**Calculated minimum direct gap, volume per atom and density of crystals of space group P31m**

For 10 crystals of space group P31m, the table gives the minimum direct gap, volume per atom and density as calculated with LAK in VASP 6.6.1.

| crystal | minimum direct gap (eV) | volume per atom (Å³) | density (g/cm³) |
|---|---|---|---|
| Y3Al2InN6 | 1.87 | 15.3 | 4.70 |
| ScAl2In3N6 | 1.94 | 13.9 | 5.25 |
| Sc6AsN5 | 2.33 | 16.4 | 3.51 |
| Al3Ga2InP6 | 2.44 | 21.7 | 3.32 |
| Al6P5N | 2.54 | 18.6 | 2.46 |
| Al2Ga3InN6 | 2.79 | 11.9 | 5.36 |
| Al3Ga2InN6 | 2.89 | 11.8 | 4.93 |
| ScAl2Ga3N6 | 3.48 | 11.8 | 4.62 |
| Al6AsN5 | 3.79 | 12.0 | 3.53 |
| ScAl2B3N6 | 4.28 | 9.0 | 3.31 |

The volume per atom ranges from 9.0 Å³ for ScAl2B3N6 to 21.7 Å³ for Al3Ga2InP6. In most cases, a larger volume per atom goes together with a smaller minimum direct gap.

The tendency does not hold for Al3Ga2InP6 and Y3Al2InN6. With 21.7 Å³ against 15.3 Å³, Al3Ga2InP6 has the larger volume per atom, yet its minimum direct gap (2.44 eV) is larger than that of Y3Al2InN6 (1.87 eV). Al2Ga3InN6 and Al6AsN5 have nearly the same volume per atom (11.9 Å³ and 12.0 Å³), but clearly different minimum direct gaps (2.79 eV and 3.79 eV). Keep in mind that the calculations do not tell us which of these crystals can be made. Some of them exist only on paper.